### Calculated formation energy, lattice parameter a, density and lattice parameter b for crystals of space group Imma that contain tellurium

For 7 crystals of space group Imma that contain tellurium I give here the formation energy, lattice parameter a, density and lattice parameter b. The values come from my own calculations with MACE-MPA-0, run in MACE 0.3.16.

```
crystal     formation energy (eV/atom)   a (Å)  density (g/cm³)   b (Å)
In2TeN                          0.2484  6.3932            5.511  7.0715
In2PTe                         -0.0759  7.0258            5.493  7.2148
CdPb3Te4                       -0.3900  6.5075            7.622  6.5027
BaCu2PbTe4                     -0.5584  6.8730            6.563  6.8491
LiBiTeO6                       -1.1312  7.4028            5.046  7.4340
LiPTeO6                        -1.5890  6.4571            4.042  7.0521
LiTaTeO6                       -1.9993  7.3277            4.934  7.3262
```

I find the largest lattice parameter b for LiBiTeO6 and the smallest for CdPb3Te4, at 7.4340 Å and 6.5027 Å respectively. A larger lattice parameter a mostly goes with a larger lattice parameter b in this table. The tendency does not hold for CdPb3Te4 and In2TeN: with 6.5075 Å the lattice parameter a of CdPb3Te4 is larger than the 6.3932 Å of In2TeN, while the lattice parameter b of CdPb3Te4, 6.5027 Å, is smaller than that of In2TeN, 7.0715 Å.